Computed band gaps for a set of crystals that contain tungsten

For 10 crystals that contain tungsten I computed the band gaps with HSE06+D3(BJ) in VASP. The table gives the results. All structures come from an earlier relaxation with r2SCAN+D3(BJ). Only the mean atomic mass is not a calculated quantity here, since it follows from the formula.

```
crystal   structure  band gap (eV)  mean atomic mass (u)
TaWSe2S2         Pm           0.00                    98
WSe2         P6_3mc           1.56                   114
WSe2            R3m           1.53                   114
W3SeS5           Cm           1.52                    88
WSe2       P6_3/mmc           1.49                   114
NbW2MoS8       Pmm2           0.00                    68
W4Se7S           Cm           1.45                   110
WMoS4            Cm           1.46                    68
NbWSe2S2         Pm           0.00                    83
WMoSe2S2       P3m1           1.37                    84
```

In general, where the band gap is larger, the mean atomic mass tends to be higher too. An exception to this tendency: WMoS4 has a band gap of 1.46 eV, above the 0.00 eV of TaWSe2S2, but its mean atomic mass (68 u) is lower than that of TaWSe2S2 (98 u).